# Calculated formation energy, density, maximum zone-centre phonon frequency without LO shift and mean nearest-neighbour distance of crystals that contain gallium

In this round I calculated formation energy, density, maximum zone-centre phonon frequency without LO shift and mean nearest-neighbour distance for 7 crystals that contain gallium using VASP 6.6.1 with PBE, and I list the values here.

| crystal | structure | formation energy (eV/atom) | density (g/cm³) | max. phonon at Γ, no LO shift (cm⁻¹) | mean nearest-neighbour distance (Å) |
|---|---|---|---|---|---|
| AlGa2In2Sb5 | Imm2 | -0.14 | 5.1 | 289.3 | 2.7288 |
| AlGa2BiAs2 | I-4m2 | -0.22 | 5.5 | 331.8 | 2.5566 |
| AlGaCoRu | P4mm | -0.45 | 8.3 | 336.2 | 2.5347 |
| Ga4As3P | R3m | -0.36 | 4.8 | 343.8 | 2.4473 |
| GaInAsN | Pmm2 | 0.03 | 5.8 | 427.1 | 2.2056 |
| Ga4InN5 | R3m | -0.30 | 6.1 | 689.6 | 1.9777 |
| AlGaO3 | R-3c | -2.33 | 5.1 | 688.7 | 1.8604 |

On the whole, a smaller mean nearest-neighbour distance is mostly found in the crystals whose maximum zone-centre phonon frequency without LO shift is higher. The trend fails for Ga4InN5 and AlGaO3. Ga4InN5 leads in maximum zone-centre phonon frequency without LO shift, 689.6 cm⁻¹ to 688.7 cm⁻¹, and yet its mean nearest-neighbour distance of 1.9777 Å is larger than the 1.8604 Å of AlGaO3. The maximum zone-centre phonon frequency without LO shift ranges from 289.3 cm⁻¹ for AlGa2In2Sb5 to 689.6 cm⁻¹ for Ga4InN5.